Density of states near the Fermi level and density of crystals that contain copper

This memo reports density of states near the Fermi level and density for 17 crystals that contain copper. All values come from optB88-vdW calculations in SIESTA 5.4.2.

| crystal | DOS within 0.2 eV of the Fermi level (states/eV per atom) | density (g/cm³) |
|---|---|---|
| NiCu (R-3m) | 0.883 | 9.02 |
| AlCu2Ag (R-3m) | 0.273 | 7.68 |
| Ni3Cu3Sn2 (Pmm2) | 0.555 | 9.19 |
| CdCu2SnO4 (I4mm) | 0.394 | 6.93 |
| TaCu (C2/m) | 0.683 | 13.27 |
| V6NiCu (Pm-3) | 1.451 | 6.91 |
| Al4CuRu (I422) | 0.517 | 4.76 |
| Cu5Se2S3 (R3m) | 0.876 | 4.90 |
| CuAg (WC type) | 0.302 | 9.42 |
| AlGaCu6 (Pmm2) | 0.324 | 7.92 |
| Mg2CuGeO4 (Cm) | 0.306 | 4.85 |
| KCuCl3 (cubic perovskite) | 0.335 | 3.03 |
| CuSnO2 (P4mm) | 0.447 | 5.77 |
| ZnCu2Cl6 (C2/m) | 0.877 | 3.70 |
| Al2CuRu3 (P-3m1) | 1.142 | 8.58 |
| Cu3SbS4 (I-42m) | 0.358 | 4.45 |
| CoCu (P3m1) | 0.739 | 8.99 |

These results do not tie the density of states near the Fermi level to the density in any consistent way.